### Results on electron affinity and ionisation energy for sheets that contain selenium

The table below lists electron affinity and ionisation energy for 10 sheets that contain selenium, all calculated at the PBE level with PySCF 2.15.1. All structures come from an earlier relaxation with PBEsol.

```
crystal,electron affinity (eV),ionisation energy (eV)
ZrSe3,5.1,5.2
MnBi2Se4,4.4,5.1
Ti2SeS3,5.8,6.2
GeSnSe4,5.6,5.9
Hf2PSe2Cl,5.2,5.2
HfSeS,5.1,5.9
TiSeS,5.8,6.3
Hf4P2Se3SCl2,5.1,5.4
Hf4Te4SeS3,4.8,4.8
BiSbSe3,4.9,5.5
```

As a rule, a higher ionisation energy goes along with a larger electron affinity in this table. Against this trend, BiSbSe3 has a higher ionisation energy than Hf2PSe2Cl (5.5 eV and 5.2 eV), but its electron affinity of 4.9 eV is smaller than the 5.2 eV of Hf2PSe2Cl. For ionisation energy, the range runs from 4.8 eV for Hf4Te4SeS3 up to 6.3 eV for TiSeS.